Band gap, effective hole mass and effective electron mass: crystals that contain germanium

Each of the 8 crystals that contain germanium in this table has its band gap, effective hole mass and effective electron mass given, calculated with TPSS in VASP. Structure relaxation was done separately, with PBE.

```
crystal               band gap (eV)  hole mass (mₑ)  electron mass (mₑ)
Cs2GePbI6 (P4/m)              1.114            0.17                0.19
Si14GeSn (P-4m2)              0.385            0.22                0.27
Si13Ge (R3m)                  0.609            0.23                0.27
MgGeO3 (C2/c)                 2.461            2.12                0.34
HfSi2GeO8 (P-1)               2.654            1.59                0.41
Hf2SiGeO8 (P-1)               2.802            1.98                0.59
SiGeO4 (P2_1)                 4.053            2.92                0.61
Cs2CdFeGe6N6 (Fm-3m)          1.654            0.88                0.61
```

The band gap ranges from 0.385 eV for Si14GeSn up to 4.053 eV for SiGeO4. Crystals with a larger effective hole mass mostly have a larger band gap too. Cs2GePbI6 and Si14GeSn are one counterexample. The effective hole mass of Si14GeSn (0.22 mₑ) is larger than that of Cs2GePbI6 (0.17 mₑ), but the band gap of Si14GeSn (0.385 eV) is smaller than that of Cs2GePbI6 (1.114 eV).

A calculation of this kind does not settle whether each crystal can be made. Several may exist only on paper.